Here are 17 crystals that contain silver, with their density and extinction coefficient at 589 nm as calculated with r2SCAN using VASP.

| crystal | structure | density (g/cm³) | extinction coefficient at 589 nm |
|---|---|---|---|
| Ag4TeSe5 | I4/m | 7.249 | 3.097 |
| Ag4TeSe3S2 | Cm | 6.828 | 2.398 |
| CuAgHgSiSe4 | I-4 | 6.165 | 0.897 |
| Ag2HgSnSe2S2 | C2 | 5.958 | 0.831 |
| ScAg2BiS4 | P2/m | 5.934 | 0.599 |
| GaCd2AgO4 | Aem2 | 6.444 | 0.451 |
| GaCd2AgO4 | I-42m | 6.471 | 0.427 |
| AlAgSe2 | Amm2 | 4.861 | 0.246 |
| Ga4InAg3S8 | P4/m | 4.793 | 0.231 |
| MgCuAgSiSe4 | I-4 | 4.780 | 0.228 |
| Sc2CuAgS4 | I-4 | 3.605 | 0.153 |
| AgNbO3 | P4mm | 6.586 | 0.052 |
| ScAgS2 | I-42d | 3.722 | 0.000 |
| NaAlAgBS4 | I-4 | 3.210 | 0.000 |
| Mg4GaInAg2S8 | Amm2 | 3.437 | 0.000 |
| Na3Al2AgB2S8 | C2 | 2.758 | 0.000 |
| NaAl2Ag3B2S8 | C2 | 3.728 | 0.000 |

Where the extinction coefficient at 589 nm is higher, the density is mostly higher too. Not every pair fits. With an extinction coefficient at 589 nm of 0.599, ScAg2BiS4 is ahead of AgNbO3 at 0.052, but its density of 5.934 g/cm³ is lower than the 6.586 g/cm³ of AgNbO3. Split the table in two. The 6 crystals that contain selenium average 1.283 in extinction coefficient at 589 nm, the remainder 0.174.